**Crystals that contain nickel and their maximum atomic spin moment and mean nearest-neighbour distance**

Below are maximum atomic spin moment and mean nearest-neighbour distance of 9 crystals that contain nickel, calculated with rVV10 using VASP.

| crystal | structure | max. spin moment of an atom (μB) | mean nearest-neighbour distance (Å) |
|---|---|---|---|
| NiPS3 | C2/m | 1.15 | 2.1410 |
| FeCoNi2B2 | Fmm2 | 1.95 | 2.1368 |
| NiCuH4O4 | P-1 | 1.62 | 1.1897 |
| NiH2O2 | C2/m | 1.59 | 1.2011 |
| NiPS4 | C2/m | 0.54 | 2.1068 |
| FeNi | WC type | 2.48 | 2.5239 |
| MnCoNiSn | F-43m | 3.40 | 2.6279 |
| MnCoNiSi | F-43m | 3.12 | 2.4623 |
| CoNi | R-3m | 1.68 | 2.4916 |

Crystals with a larger mean nearest-neighbour distance mostly have a larger maximum atomic spin moment as well. NiPS3 and NiCuH4O4 go against this: NiPS3 has the larger mean nearest-neighbour distance of the two (2.1410 Å against 1.1897 Å), yet its maximum atomic spin moment is smaller, 1.15 μB against 1.62 μB. The largest maximum atomic spin moment in the table belongs to MnCoNiSn, at 3.40 μB, and the smallest to NiPS4, at 0.54 μB. Such calculations leave open whether all of these crystals can be made, since some exist only on paper.